I have now computed density, formation energy, longitudinal speed of sound and volume per atom for 9 crystals that contain lead with PET-MAD-S 1.6+D3(BJ), running UPET 0.3.1, and the results are collected in the following table.

| crystal | structure | density (g/cm³) | formation energy (eV/atom) | longitudinal speed of sound (km/s) | volume per atom (Å³) |
|---|---|---|---|---|---|
| Si4GePbN8 | F-43m | 6.34 | -0.60 | 8.5 | 9.43 |
| Si4PbC5 | I-4m2 | 5.42 | 0.13 | 8.3 | 11.64 |
| GePbC2 | P-4m2 | 8.46 | 1.01 | 5.4 | 14.91 |
| CaPbF4 | R-3m | 5.85 | -3.43 | 4.5 | 15.30 |
| Cs3Cd2PbF9 | P-3m1 | 5.82 | -2.77 | 3.9 | 19.04 |
| Zn4Ge2SnPbAs8 | C2 | 5.81 | -0.19 | 4.3 | 23.80 |
| Mg5PbSe3S3 | Cm | 3.56 | -1.38 | 4.2 | 25.75 |
| MgSnPbBr6 | P312 | 4.86 | -1.32 | 3.2 | 31.53 |
| MgPb2Br6 | P-31m | 5.29 | -1.40 | 3.1 | 32.01 |

I see a general tendency for a higher longitudinal speed of sound to go with a smaller volume per atom. The trend does not hold for Zn4Ge2SnPbAs8 and Cs3Cd2PbF9. Although the longitudinal speed of sound of Zn4Ge2SnPbAs8 is higher (4.3 km/s compared with 3.9 km/s), its volume per atom of 23.80 Å³ is larger than the 19.04 Å³ of Cs3Cd2PbF9. The longitudinal speed of sound ranges from 3.1 km/s for MgPb2Br6 to 8.5 km/s for Si4GePbN8.